For each of 10 crystals that contain copper, the minimum optical phonon frequency and basal-plane product of resistivity and mean free path were calculated with PBEsol using VASP 6.6.1 and are given in the table below.

```
crystal   structure  min. optical phonon at Γ (cm⁻¹)  basal-plane product of resistivity and mean free path (×10⁻¹⁶ Ω m²)
AlCuIrRu       P4mm                              155                                                                  7.5
Ti3Cu2       I4/mmm                              152                                                                  7.3
CoCu2     CdI2 type                              105                                                                  6.1
CuPtIrRu       P4mm                              100                                                                  6.8
In3NiCu        P3m1                               93                                                                 13.9
InCuAgPd       P3m1                               71                                                                  9.6
CuAgPdSb       P3m1                               68                                                                  9.1
In4CuAu      P4/mmm                               67                                                                 10.9
Cu2AgIr      P4/mmm                               30                                                                  7.6
Cu2AgRu      P4/mmm                              −44                                                                 13.9
```

- Crystals with a larger basal-plane product of resistivity and mean free path mostly have a lower minimum optical phonon frequency.
- Compare In3NiCu and Cu2AgIr. The basal-plane product of resistivity and mean free path is 13.9 ×10⁻¹⁶ Ω m² for In3NiCu and 7.6 ×10⁻¹⁶ Ω m² for Cu2AgIr, and the minimum optical phonon frequency is 93 cm⁻¹ for In3NiCu and 30 cm⁻¹ for Cu2AgIr. The crystal with the larger basal-plane product of resistivity and mean free path thus has the higher minimum optical phonon frequency, against the tendency.
- With a basal-plane product of resistivity and mean free path of 7.5 ×10⁻¹⁶ Ω m² for AlCuIrRu and 7.6 ×10⁻¹⁶ Ω m² for Cu2AgIr, the two are almost equal in basal-plane product of resistivity and mean free path. Their minimum optical phonon frequency, at 155 cm⁻¹ and 30 cm⁻¹, is not.

Convention for the table: an imaginary phonon frequency is reported as a negative number. Its presence means the structure, in this form, is not stable.